For 10 crystals that contain selenium I have put together the formation energy, mean nearest-neighbour distance, Young's modulus and bulk modulus below. None of these numbers are measured. They come from PBE calculations run in the unnamed plane-wave code.

| crystal | formation energy (eV/atom) | mean nearest-neighbour distance (Å) | Young's modulus (GPa) | bulk modulus (GPa) |
|---|---|---|---|---|
| Na7LiSe4 (P-43m) | -1.077 | 2.8993 | 35 | 24.8 |
| NbVSe4 (Pmma) | -0.423 | 2.4160 | 24 | 34.8 |
| Sn4Se3S5 (R3m) | -0.359 | 2.6394 | 55 | 35.1 |
| Zn3CdTe2Se2 (Fmm2) | -0.550 | 2.5749 | 55 | 46.3 |
| Zn6Te3Se2S (P31m) | -0.559 | 2.4825 | 62 | 49.6 |
| InCuSe2 (I-42d) | -0.437 | 2.4977 | 57 | 53.4 |
| GaInSe3 (P6_3/mmc) | -0.376 | 2.6292 | 44 | 53.6 |
| MgZnSeS (P3m1) | -0.999 | 2.4540 | 57 | 54.0 |
| Zn3CdSeS3 (Cm) | -0.741 | 2.3929 | 68 | 61.0 |
| Lu4SeS3 (Pm-3m) | -1.724 | 2.7258 | 96 | 97.1 |

Lu4SeS3 has the highest Young's modulus in the table, at 96 GPa. The lowest Young's modulus belongs to NbVSe4, at 24 GPa. There is a tendency for a higher bulk modulus to go with a higher Young's modulus. It is a tendency, not a strict rule. An example that does not fit is GaInSe3, whose bulk modulus of 53.6 GPa is higher than the 49.6 GPa of Zn6Te3Se2S, while its Young's modulus, at 44 GPa, is lower than the 62 GPa of Zn6Te3Se2S. Averaged over the 5 crystals that contain sulfur, the Young's modulus is 68 GPa. For the remaining crystals the mean is 43 GPa. The bulk modulus is almost identical for NbVSe4 and Sn4Se3S5, at 34.8 GPa and 35.1 GPa. Their Young's modulus is not: 24 GPa for NbVSe4 and 55 GPa for Sn4Se3S5. Whether all of these crystals can be made is not something these calculations show. Some of them exist only on paper.